### Maximum atomic spin moment and gap between filled and empty levels for a set of point defects in crystals that contain oxygen

This table gives the maximum atomic spin moment and gap between filled and empty levels of 6 point defects in crystals that contain oxygen, as obtained from PBEsol calculations carried out in the unnamed code.

```
crystal    crystal structure                                           defect  max. spin moment of an atom (μB)  gap between filled and empty levels (eV)
LuScB2O6                 R-3                     Lu vacancy, cell of 39 atoms                              0.19                                     0.000
RbReO4                I4_1/a                        W-doped, cell of 48 atoms                              0.20                                     0.055
ThZrTiO6                  Cm                     Th vacancy, cell of 35 atoms                              0.52                                     0.181
TiO2                P4_2/mnm                       Cr-doped, cell of 24 atoms                              1.59                                     0.000
SrTiO3                I4/mcm                       Ru-doped, cell of 40 atoms                              2.81                                     0.246
GdBi2ClO4             P4/mmm  12.5% Sn, −3% biaxial strain in the (001) plane                              6.80                                     0.349
```

In most cases, a larger maximum atomic spin moment goes together with a larger gap between filled and empty levels. The trend does not hold for Cr-doped TiO2 and W-doped RbReO4. Although Cr-doped TiO2 has the larger maximum atomic spin moment of the two (1.59 μB against 0.20 μB), its gap between filled and empty levels is smaller than that of W-doped RbReO4 (0.000 eV against 0.055 eV). The maximum atomic spin moment ranges from 0.19 μB for the Lu vacancy in LuScB2O6 to 6.80 μB for GdBi2ClO4 with 12.5% Sn.